Crystals of four elements: band gaps

The table lists the band gaps of 8 crystals of four elements, which we calculate with r2SCAN in the unnamed code. The crystal structures stem from an earlier rVV10 relaxation. We derive the mean atomic mass from the formula, not from the calculations.

| crystal | band gap (eV) | mean atomic mass (u) |
|---|---|---|
| Pt3SnSe4S4 (P2/m) | 0.31 | 95.67 |
| NbPt3Se4S4 (P2/m) | 0.00 | 93.52 |
| NbMo2Sn2S10 (P-3m1) | 0.00 | 56.19 |
| BiSbAs2O8 (Pm) | 3.56 | 50.71 |
| HfTi2Ge3O9 (P4mm) | 1.84 | 42.41 |
| Tl8WSe6S (P3m1) | 0.00 | 145.30 |
| InGeSbTe4 (R3m) | 0.00 | 117.09 |
| AlB3As2N2 (Pmm2) | 0.46 | 29.66 |

- The mean band gap reaches 0.08 eV among the 4 crystals that contain sulfur and 1.47 eV among the rest.
- A higher mean atomic mass tends to go with a smaller band gap in this set.
- Pt3SnSe4S4 and NbMo2Sn2S10 run against this tendency: Pt3SnSe4S4 has the higher mean atomic mass of the two (95.67 u against 56.19 u), yet its band gap, 0.31 eV, is larger than that of NbMo2Sn2S10, 0.00 eV.